### Point defects in crystals that contain indium: change in volume per atom and distance to the site's neighbours

Calculated values of the change in volume per atom and distance to the site's neighbours are reported here for 10 point defects in crystals that contain indium. All calculations used vdW-DF-cx as implemented in SIESTA.

| crystal | crystal structure | defect | change in volume (%) | mean distance to neighbours (Å) |
|---|---|---|---|---|
| In4Sb2AsP | R3m | 25% Si, −0.5% biaxial strain in the (0001) plane | -4.42 | 2.60 |
| InSe | P-6m2 | 6.25% Re | -1.38 | 2.47 |
| Zn3AlInO6 | R3m | 4.17% Cl | 3.05 | 2.36 |
| La2In8Co | P4/mmm | 6.25% Pb | 0.71 | 3.35 |
| InCuAgPt | Pmmm | 25% Zn | 0.24 | 2.84 |
| LiInO | P4/mmm | N-doped, cell of 24 atoms | 1.03 | 2.20 |
| Al3InSb4 | P-43m | 6.25% Ge | -1.30 | 2.54 |
| GaInS2 | P-6m2 | 25% Cd | -1.19 | 2.56 |
| In2SbP | Pmm2 | 25% Te | 2.10 | 2.93 |
| In2SeS | R3m | I-doped, cell of 28 atoms | 3.73 | 3.01 |

Among the crystals listed, I-doped In2SeS has the largest change in volume per atom (3.73 %) and In4Sb2AsP with 25% Si the smallest (-4.42 %). Comparing change in volume per atom with distance to the site's neighbours across the table reveals no clear trend. For the 3 crystals that contain antimony, the change in volume per atom averages -1.21 %. The remaining crystals average 0.88 %.